# Computed mean nearest-neighbour distance and surface energy for a set of films that contain nitrogen

For 12 films that contain nitrogen, the mean nearest-neighbour distance and surface energy were determined by calculation. The method was PBEsol and the code was GPAW 26.7.0.

```
crystal          crystal structure    film  mean nearest-neighbour distance (Å)  surface energy (J/m²)
MoN(110)                    I4/mmm   8.0 Å                               1.9995                   1.99
Ge3N4(0001)                 P6_3/m   6.2 Å                               1.7990                   2.08
CsCNO(100)                    Pnma  11.7 Å                               1.6689                   0.10
AlIn2P2N(11-20)               P3m1   7.7 Å                               2.2315                   0.71
Ge2N2O(010)                 Cmc2_1   8.7 Å                               1.7870                   1.62
Si2GeN4(010)                P2_1/m   7.4 Å                               1.7155                   2.59
Hf2TiN3(10-10)               P-3m1   5.4 Å                               2.0223                   2.95
NaNO2(010)                    Imm2  13.6 Å                               1.5446                   0.34
NbN(11-20)                 WC type  10.3 Å                               2.1491                   3.24
ScInN2(100)                   C2/m   9.7 Å                               2.1788                   2.16
YInN2(110)                  P4/mmm   4.8 Å                               2.2667                   0.91
Ca2AuN(010)                   Cmcm   9.7 Å                               2.4878                   0.67
```

For the crystals listed, knowledge of the surface energy gives little indication of the mean nearest-neighbour distance. Across the table, the mean nearest-neighbour distance spans from 1.5446 Å in NaNO2(010) up to 2.4878 Å in Ca2AuN(010).